### Films with (10-11) faces: minimum direct gap, electron affinity and ionisation energy

In this section we compare 9 films with (10-11) faces. With HSE06@PBE in GPAW 26.7.0, we calculate their minimum direct gap, electron affinity and ionisation energy, which the table lists. The crystal structures come from an earlier relaxation with PBE.

\begin{tabular}{lrrrrr}
\hline
crystal & crystal structure & film & minimum direct gap (eV) & electron affinity (eV) & ionisation energy (eV) \\
\hline
Ga2O3(10-11) & R-3c & 6.3 Å & 4.0 & 4.9 & 8.9 \\
Al2O3(10-11) & R-3c & 9.9 Å & 5.5 & 3.1 & 8.5 \\
ZnSnO3(10-11) & R-3 & 8.8 Å & 2.7 & 5.5 & 8.2 \\
Li2Nb2SeO5(10-11) & – & 9 Å, Se at the surface & 3.5 & 3.8 & 7.2 \\
Na2Nb2SO5(10-11) & – & 9 Å, S at the surface & 4.3 & 2.9 & 7.1 \\
CaZn2As2(10-11) & P-3m1 & 6.4 Å & 1.6 & 3.5 & 5.2 \\
C(10-11) & P6\_3/mmc & 4.8 Å, H-capped & 3.9 & 0.7 & 4.6 \\
Hf2P2S(10-11) & P-3m1 & 6.2 Å & 1.2 & 3.0 & 3.9 \\
Rb2O(10-11) & R-3m & 10.9 Å & 1.6 & 1.3 & 2.9 \\
\hline
\end{tabular}

Most crystals follow one pattern here: the higher the ionisation energy, the larger the minimum direct gap. The trend breaks for ZnSnO3(10-11) and Na2Nb2SO5(10-11). Although the ionisation energy of ZnSnO3(10-11) is higher (8.2 eV, compared with 7.1 eV for Na2Nb2SO5(10-11)), the minimum direct gap of ZnSnO3(10-11) is smaller (2.7 eV, compared with 4.3 eV). At 5.5 eV, the minimum direct gap of Al2O3(10-11) is the largest minimum direct gap in the table. The smallest minimum direct gap belongs to Hf2P2S(10-11), with 1.2 eV. Taking the 6 crystals that contain oxygen as one group, we obtain a mean minimum direct gap of 3.6 eV. The other crystals give 2.2 eV.